For 18 crystals of space group P-6m2 that contain selenium, we calculated the volume per atom, density and formation energy with PET-OMat-S, using UPET 0.3.1. The results are collected in the table below. Unlike the other columns, the mean atomic mass is simply worked out from the formula. Whether all of these crystals can be made is not something these calculations answer. Some of them exist only on paper.

| crystal | volume per atom (Å³) | density (g/cm³) | formation energy (eV/atom) | mean atomic mass (u) |
|---|---|---|---|---|
| Pb6TeSe5 | 38.1 | 6.420 | −0.46 | 147.1 |
| La2BeSb2Se | 36.4 | 4.631 | −0.67 | 101.6 |
| Pb4Se3S | 35.9 | 6.346 | −0.49 | 137.2 |
| Rb2HfCdSe4 | 35.8 | 4.516 | −0.82 | 97.2 |
| BaSrZr2Se6 | 28.4 | 5.149 | −1.53 | 88.1 |
| Mg4As2Se | 27.9 | 2.768 | −0.61 | 46.6 |
| Cd3Te2Se | 27.4 | 6.771 | −0.29 | 111.9 |
| Ca3Se2S | 25.7 | 3.343 | −1.99 | 51.7 |
| CsLaTi2Se6 | 25.4 | 5.510 | −1.23 | 84.1 |
| Mg4Te3Se | 25.3 | 4.589 | −0.90 | 69.9 |
| BaV2PbSe6 | 24.8 | 6.169 | −0.82 | 92.0 |
| Mg4Se3S | 24.3 | 3.133 | −1.25 | 45.8 |
| Sc2BeP2Se | 22.4 | 2.960 | −0.91 | 40.0 |
| Na2LiCuSe2 | 20.5 | 3.707 | −0.86 | 45.7 |
| Cu2TeSe | 19.0 | 7.303 | −0.01 | 83.4 |
| FeNiTeSe | 17.6 | 7.592 | −0.07 | 80.3 |
| Ni2TeSe | 16.9 | 7.938 | −0.19 | 81.0 |
| Ti3SeS2 | 15.7 | 5.055 | −1.35 | 47.8 |

Pb6TeSe5 has the largest volume per atom in the table, 38.1 Å³, and Ti3SeS2 the smallest, 15.7 Å³. As a rule, the mean atomic mass tends to be higher where the volume per atom is larger. Compare Mg4As2Se and Cu2TeSe: Mg4As2Se has a larger volume per atom, 27.9 Å³ against 19.0 Å³, and still its mean atomic mass of 46.6 u is lower than the 83.4 u of Cu2TeSe.